This table holds calculated Fermi velocity and volume per atom for 12 crystals that contain nickel. The calculations used rev-vdW-DF2 as implemented in VASP.

| crystal | structure | mean Fermi velocity (×10⁵ m/s) | volume per atom (Å³) |
|---|---|---|---|
| NiSe | zinc blende | 5.25 | 18.680 |
| TaNi2 | I4/mmm | 4.13 | 13.019 |
| NiSe | wurtzite | 3.73 | 18.558 |
| FeNi2 | I4/mmm | 3.49 | 10.871 |
| CoNiAsI | P3m1 | 3.14 | 20.348 |
| FeNi | WC type | 3.10 | 10.974 |
| TiAlNi2 | Heusler | 3.05 | 12.595 |
| TiInNi2 | Heusler | 2.85 | 14.065 |
| TaNiGe2 | I4/mmm | 2.76 | 14.873 |
| FeNiSe2 | P-4m2 | 2.44 | 17.944 |
| Ni2AsCl | P4mm | 2.42 | 16.979 |
| TaGa2Ni | I4/mmm | 2.23 | 14.705 |

Range of the Fermi velocity: from 2.23 ×10⁵ m/s for TaGa2Ni to 5.25 ×10⁵ m/s for NiSe (zinc blende). No clear relation between the Fermi velocity and the volume per atom is seen in this table. Mean Fermi velocity: 3.81 ×10⁵ m/s for the 3 crystals that contain selenium, 3.02 ×10⁵ m/s for the rest.